The band gaps given here for 9 crystals of space group R32 that contain oxygen are computed values. They come from PBEsol calculations carried out with SIESTA. Structural relaxation was done separately, using r2SCAN. The mean atomic mass is not a calculated result. It follows directly from the chemical formula.

```
crystal      band gap (eV)  mean atomic mass (u)
Na3LiTa4O12           2.77                    50
Al2SnPbO6             0.00                    48
LaLuAl2O6             4.73                    46
SrHfAl2O6             3.75                    42
BaAl2SnO6             0.34                    41
SrNbAl2O6             0.00                    33
SrZrAl2O6             3.47                    33
ScGaO3                3.80                    33
SrTiAl2O6             1.92                    29
```

Within this set, the mean atomic mass does not follow the band gap in any evident way. For SrTiAl2O6 1.92 eV, SrZrAl2O6 3.47 eV, SrHfAl2O6 3.75 eV, the band gap increases monotonically. The only change along the series is one element descending its group.